The following table contains calculated values of density and mean nearest-neighbour distance for 10 crystals that contain platinum. The calculations were carried out in UPET with PET-MAD-S 1.6. The column of mean atomic mass was not produced by the calculations. It is simply worked out from the formula.

```
crystal             density (g/cm³)  mean atomic mass (u)  mean nearest-neighbour distance (Å)
AlNiPtAs (Pmn2_1)            10.008                 88.92                                 2.40
TiPtSi (Pnma)                10.137                 90.34                                 2.47
MgZnPt (Imma)                 9.815                 94.92                                 2.65
PdPtSiGe (Pmn2_1)            10.720                100.55                                 2.47
ZrPt3Si3Ge (Pm)              10.732                104.17                                 2.49
PdPt3Si3Ge (Pm)              11.463                106.07                                 2.45
Li2Zn5Pt5 (Cmm2)             10.928                109.68                                 2.55
MgZn4In3Pt4 (Pmm2)           11.676                117.55                                 2.69
PtRh3 (Imm2)                 14.679                125.95                                 2.71
CuPt (P3m1)                  15.742                129.31                                 2.59
```

It can be seen that mean atomic mass and density mostly rise together: the crystals with a higher mean atomic mass usually have a higher density. The trend does not hold everywhere. Compared with AlNiPtAs, MgZnPt has a higher mean atomic mass (94.92 u against 88.92 u), but its density is lower (9.815 g/cm³ against 10.008 g/cm³). For CuPt, the density is highest in the table, at 15.742 g/cm³. For MgZnPt, it is lowest, at 9.815 g/cm³.